# Crystals that contain tellurium, with calculated formation energy, mean nearest-neighbour distance and bulk modulus

This page collects calculated values of formation energy, mean nearest-neighbour distance and bulk modulus for 11 crystals that contain tellurium. All calculations were carried out in GPAW 26.7.0 with r2SCAN+D3(BJ).

| crystal | structure | formation energy (eV/atom) | mean nearest-neighbour distance (Å) | bulk modulus (GPa) |
|---|---|---|---|---|
| Ga4TeSe3 | Pm | -0.61 | 2.467 | 30 |
| Ga2TeSe | Pm | -0.54 | 2.488 | 28 |
| Ga2TeSe | P3m1 | -0.53 | 2.496 | 28 |
| SiBiTe3 | P-31m | -0.22 | 2.605 | 23 |
| SiGeBi2Te6 | P31m | -0.20 | 2.632 | 23 |
| AlGaIn2Te4 | P3m1 | -0.43 | 2.689 | 24 |
| AlInTe2 | P-6m2 | -0.43 | 2.708 | 24 |
| CuTe | rock salt | 0.00 | 2.709 | 84 |
| GaIn3Te4 | P3m1 | -0.43 | 2.743 | 23 |
| TiTe2 | Pa-3 | -0.60 | 2.855 | 59 |
| KNaTe | P4/nmm | -1.22 | 3.231 | 20 |

Of all entries, CuTe shows the highest bulk modulus (84 GPa). At the other end stands KNaTe, with 20 GPa. No clear relation between the mean nearest-neighbour distance and the bulk modulus is apparent in this table.